# Mean nearest-neighbour distance, work function and band gap of films with (110) faces

This table holds the mean nearest-neighbour distance, work function and band gap of 17 films with (110) faces. The numbers come from r2SCAN calculations run in VASP.

| crystal | crystal structure | film | mean nearest-neighbour distance (Å) | work function (eV) | band gap (eV) |
|---|---|---|---|---|---|
| NbP(110) | I4_1md | 7.0 Å | 2.46 | 3.90 | 0.0 |
| SnSe(110) | rock salt | 18.9 Å | 2.87 | 4.18 | 0.0 |
| Hf2Ni3Si4(110) | Cmce | 7.2 Å | 2.36 | 4.46 | 0.0 |
| AlPt(110) | CsCl type | 10.8 Å | 2.59 | 4.85 | 0.0 |
| Al2CuIr(110) | Cmme | 8.6 Å | 2.51 | 4.79 | 0.0 |
| AlRe2B2(110) | Cmmm | 5.9 Å | 2.07 | 4.83 | 0.0 |
| Th(110) | fcc | 10.5 Å | 3.49 | 2.99 | 0.0 |
| FeSi2(110) | fluorite | 5.7 Å | 2.27 | 4.84 | 0.0 |
| LaC2(110) | I4/mmm | 5.5 Å | 1.74 | 2.07 | 0.0 |
| LiMgPdSn(110) | F-43m | 6.8 Å | 2.71 | 3.91 | 0.0 |
| ReMoTe2S2(110) | Imm2 | 15.0 Å | 2.48 | 4.68 | 0.0 |
| TiAlRu2(110) | P4/mmm | 8.5 Å | 2.58 | 4.58 | 0.0 |
| Si3C(110) | Imm2 | 6.5 Å | 1.86 | 4.71 | 0.0 |
| Al3NiPtRh(110) | P4mm | 4.1 Å | 2.51 | 5.00 | 0.0 |
| Ti2AlCu(110) | Pmmm | 6.9 Å | 2.66 | 4.32 | 0.0 |
| TiNbC2(110) | P4/mmm | 8.8 Å | 2.13 | 3.83 | 0.0 |
| Nb2PtRu(110) | P4/mmm | 4.0 Å | 2.62 | 4.37 | 0.0 |

We find no clear link between mean nearest-neighbour distance and work function in this data.